Elk 10.4.9 calculations with AM05 gave the minimum direct gap and effective electron mass of the 6 crystals of four elements in the table. The calculations use structures relaxed previously with PBEsol.

| crystal | structure | minimum direct gap (eV) | electron mass (mₑ) |
|---|---|---|---|
| Cs2AgAsCl6 | Fm-3m | 2.25 | 0.336 |
| K2TaBiO6 | Fm-3m | 0.67 | 0.264 |
| ScPbSe2I | I-4m2 | 1.12 | 0.248 |
| KLiSnN2 | P-4m2 | 0.84 | 0.216 |
| ScSnSe2I | I-4m2 | 0.56 | 0.192 |
| Ag2PbAsI | P3m1 | 0.60 | 0.123 |

Sorting by effective electron mass roughly sorts by minimum direct gap as well, with larger minimum direct gaps mostly among crystals of larger effective electron mass. An exception: K2TaBiO6 has a larger effective electron mass than ScPbSe2I (0.264 mₑ against 0.248 mₑ), yet its minimum direct gap is smaller (0.67 eV against 1.12 eV). The minimum direct gap ranges from 0.56 eV for ScSnSe2I to 2.25 eV for Cs2AgAsCl6.